Computed density of states near the Fermi level and net spin moment per atom of films that contain tungsten

Calculations with r2SCAN, performed in the unnamed plane-wave code, yield the density of states near the Fermi level and net spin moment per atom of the 11 films that contain tungsten listed below. Before these calculations, the structures were relaxed with PBEsol.

| crystal | crystal structure | film | DOS within 0.2 eV of the Fermi level (states/eV per atom) | net moment per atom (μB) |
|---|---|---|---|---|
| MnW(010) | Cmm2 | 8.5 Å | 0.84 | 0.99 |
| MnCo2Ni2Pt2W(110) | – | 8 Å, W at the surface | 0.72 | 0.97 |
| Mn2Ni5W3(110) | – | 9 Å, Mn at the surface | 0.70 | 0.84 |
| MnCo2WP2(100) | Pmn2_1 | 7.1 Å | 0.69 | 0.71 |
| CoW(11-20) | WC type | 8.1 Å | 0.78 | 0.60 |
| VWO4(100) | Cmmm | 9.9 Å | 0.32 | 0.29 |
| CrW2MoN4(010) | Cm | 7.1 Å | 0.40 | 0.23 |
| Nb2VWO8(010) | Cmm2 | 3.4 Å | 0.19 | 0.16 |
| VWMo3C5(010) | – | 14 Å, V at the surface | 0.23 | 0.11 |
| TaWMo3C5(010) | – | 14 Å, Ta at the surface | 0.21 | 0.10 |
| Zr3TiW2C6(11-20) | – | 9 Å, Ti at the surface | 0.33 | 0.00 |

Crystals with a higher density of states near the Fermi level tend to have a larger net spin moment per atom as well. Of Zr3TiW2C6(11-20) and Nb2VWO8(010), it is Zr3TiW2C6(11-20) that has the higher density of states near the Fermi level (0.33 states/eV per atom, against 0.19 states/eV per atom for Nb2VWO8(010)). Its net spin moment per atom, however, is smaller: 0.00 μB against 0.16 μB. The 4 crystals that contain manganese have a mean net spin moment per atom of 0.88 μB. For the remaining crystals the mean is 0.21 μB.